Calculation of transverse speed of sound, Young's modulus and longitudinal speed of sound for crystals of three elements

The transverse speed of sound, Young's modulus and longitudinal speed of sound of 15 crystals of three elements were obtained from PET-OMAD-S calculations performed with UPET and are collected in the table.

```
crystal,transverse speed of sound (km/s),Young's modulus (GPa),longitudinal speed of sound (km/s)
TaMoN (R3m),2.8,272.0,5.729
SrCd3O4 (Pm-3m),2.8,146.2,5.210
WMoO6 (R-3m),4.6,303.1,8.200
AlInF6 (R-3),3.0,77.6,4.373
Cu2ICl (P-4m2),1.6,37.7,3.650
CsGeI3 (R3m),1.3,19.6,2.226
TaMoSi (Fmmm),3.1,270.5,5.600
Ge4SnC (I-4m2),2.3,83.4,4.585
NbMoB4 (Immm),5.0,438.9,8.387
Al5AsP4 (I-4),3.9,105.4,7.117
Rb4IBr3 (Pm-3m),1.4,16.7,2.511
Si5SnN8 (I-4),5.1,281.6,9.451
ZrHf3N4 (C2/c),3.5,375.2,6.089
HfTaC2 (P4/mmm),3.5,416.8,5.959
Cd2AsP3 (C2),2.3,63.2,4.082
```

Where the longitudinal speed of sound is higher, the Young's modulus is mostly higher too. Not every pair fits. For Al5AsP4 the longitudinal speed of sound is 7.117 km/s and the Young's modulus is 105.4 GPa. For TaMoN they are 5.729 km/s and 272.0 GPa. The Young's modulus of Al5AsP4 is lower, although its longitudinal speed of sound is higher.